Calculated maximum atomic spin moment, gap between filled and empty levels and maximum shift of a host atom, fluorine vacancies

For 8 fluorine vacancies, the maximum atomic spin moment, gap between filled and empty levels and maximum shift of a host atom were calculated with PBE using the unnamed code. The results are tabulated below.

| crystal | crystal structure | defect | max. spin moment of an atom (μB) | gap between filled and empty levels (eV) | max. shift of a host atom (Å) |
|---|---|---|---|---|---|
| Li2TiF6 | P4_2/mnm | F vacancy (site 1 of 2), cell of 35 atoms | 0.4 | 0.0 | 0.38 |
| Y2P3H6F3 | P321 | F vacancy, cell of 41 atoms | 0.1 | 0.7 | 0.28 |
| La2SbClF2 | P4mm | F vacancy, cell of 23 atoms | 0.1 | 0.1 | 0.25 |
| RbBe2BO3F2 | R32 | F vacancy, cell of 35 atoms | 0.0 | 0.5 | 0.08 |
| SrCa2F6 | I4/mmm | F vacancy (10-fold site), cell of 35 atoms | 0.0 | 0.6 | 0.08 |
| CaClF | P6_3/mmc | F vacancy, cell of 23 atoms | 0.1 | 0.6 | 0.06 |
| LiF | rock salt | F vacancy, cell of 31 atoms | 0.0 | 1.4 | 0.04 |
| MgF2 | rutile | F vacancy, cell of 23 atoms | 0.0 | 0.5 | 0.02 |

Crystals with a larger maximum atomic spin moment mostly had a larger maximum shift of a host atom as well. Against this tendency, the maximum shift of a host atom of the F vacancy in CaClF (0.06 Å) was smaller than that of the F vacancy in RbBe2BO3F2 (0.08 Å), even though the F vacancy in CaClF had the larger maximum atomic spin moment (0.1 μB against 0.0 μB). The maximum shift of a host atom ranged from 0.02 Å for the F vacancy in MgF2 up to 0.38 Å for the F vacancy in Li2TiF6.